The table lists the change in volume per atom and substitution energy of 9 vanadium-doped crystals. All values were calculated with HSE06 in the unnamed plane-wave code.

| crystal | crystal structure | defect | change in volume (%) | substitution energy (eV) |
|---|---|---|---|---|
| Al | I4/mmm | V-doped, cell of 36 atoms | -1.08 | -0.53 |
| TiAg | P4/nmm | V-doped, cell of 32 atoms | -0.86 | 0.81 |
| Ti2Rh | I4/mmm | V-doped, cell of 27 atoms | -0.79 | 0.53 |
| Mo3Te4 | R-3 | V-doped, cell of 28 atoms | -0.73 | -0.07 |
| Ta3N5 | Cmcm | V-doped, cell of 48 atoms | -0.72 | 1.67 |
| Ta3Au | Pm-3n | V-doped, cell of 32 atoms | -0.65 | -0.54 |
| Mo3Ge | Pm-3n | V-doped, cell of 32 atoms | -0.56 | -0.71 |
| Ru | hcp | V-doped, cell of 36 atoms | -0.04 | -0.79 |
| Cr23C6 | Fm-3m | V-doped, cell of 29 atoms | 0.52 | -1.67 |

The substitution energy is highest for V-doped Ta3N5, at 1.67 eV. It is lowest for V-doped Cr23C6, at -1.67 eV. The substitution energy tends to fall as the change in volume per atom rises. When the change in volume per atom is larger, the substitution energy is mostly lower. V-doped Ta3N5 and V-doped Al break the pattern. The change in volume per atom is -0.72 % for V-doped Ta3N5 and -1.08 % for V-doped Al. The substitution energy is 1.67 eV for V-doped Ta3N5 and -0.53 eV for V-doped Al, so that of V-doped Ta3N5 is higher. V-doped Mo3Te4 and V-doped Ta3N5 have nearly the same change in volume per atom, -0.73 % and -0.72 %. Their substitution energy differs clearly: -0.07 eV against 1.67 eV.